We calculated the minimum direct gap and formation energy of 11 crystals that contain phosphorus with MS2, using VASP 6.6.1. The table collects the results.

| crystal | structure | minimum direct gap (eV) | formation energy (eV/atom) |
|---|---|---|---|
| Al3Ga2AsP4 | Imm2 | 1.92 | -0.5922 |
| Al3InP3N | Pmm2 | 1.27 | -0.5834 |
| Al3InAsP3 | Pmm2 | 1.87 | -0.5721 |
| BP | zinc blende | 4.20 | -0.5311 |
| BP | wurtzite | 3.46 | -0.5179 |
| AlGaAsP | R3m | 1.70 | -0.5126 |
| Al3SbAsP | Cm | 1.16 | -0.4923 |
| Al3InSbP3 | Pmm2 | 1.26 | -0.4397 |
| Ga3SbAsP | Cm | 0.77 | -0.2698 |
| CaP2C | R-3m | 1.13 | -0.0323 |
| InBP2 | P-4m2 | 0.23 | 0.0232 |

The formation energy ranges from -0.5922 eV/atom for Al3Ga2AsP4 up to 0.0232 eV/atom for InBP2. Crystals with a higher formation energy mostly have a smaller minimum direct gap.

Al3InP3N and BP (wurtzite) are one counterexample. The formation energy of BP (wurtzite) (-0.5179 eV/atom) is higher than that of Al3InP3N (-0.5834 eV/atom), but the minimum direct gap of BP (wurtzite) (3.46 eV) is larger than that of Al3InP3N (1.27 eV). Mean formation energy: -0.5321 eV/atom for the 6 crystals that contain aluminium, -0.2656 eV/atom for all others. BP (wurtzite) (formation energy -0.5179 eV/atom) and AlGaAsP (formation energy -0.5126 eV/atom) are nearly level in formation energy. In minimum direct gap they differ clearly, 3.46 eV against 1.70 eV.

Some of these crystals exist only on paper, and calculations like these do not tell whether all of them can be made.